## Density of states near the Fermi level and net spin moment per atom for a set of crystals that contain iron

For 8 crystals that contain iron, the table gives the density of states near the Fermi level and net spin moment per atom as calculated with r2SCAN+SOC in VASP. Before these calculations, the structures were relaxed with r2SCAN. The mean atomic mass requires no calculation beyond the formula.

| crystal | structure | mean atomic mass (u) | DOS within 0.2 eV of the Fermi level (states/eV per atom) | net moment per atom (μB) |
|---|---|---|---|---|
| FeNiPt2 | P4/mmm | 126.17 | 0.61 | 1.268 |
| FePd3 | Cu3Au type | 93.78 | 0.64 | 1.099 |
| FeTe | NiAs type | 91.72 | 0.90 | 1.397 |
| FeSb | P6/mmm | 88.80 | 0.60 | 1.345 |
| FeSe | rock salt | 67.41 | 1.60 | 1.960 |
| FeNi3 | Cu3Au type | 57.98 | 0.58 | 1.311 |
| FeS | rock salt | 43.95 | 1.11 | 1.998 |
| FeO | rock salt | 35.92 | 0.61 | 1.999 |

A higher mean atomic mass generally goes with a smaller net spin moment per atom. An exception: FeTe, with a higher mean atomic mass than FeNi3 (91.72 u against 57.98 u), has a net spin moment per atom of 1.397 μB, which is larger than the 1.311 μB of FeNi3. Series with one element going down a group: FeO 1.999 μB, FeS 1.998 μB, FeSe 1.960 μB. The net spin moment per atom falls throughout.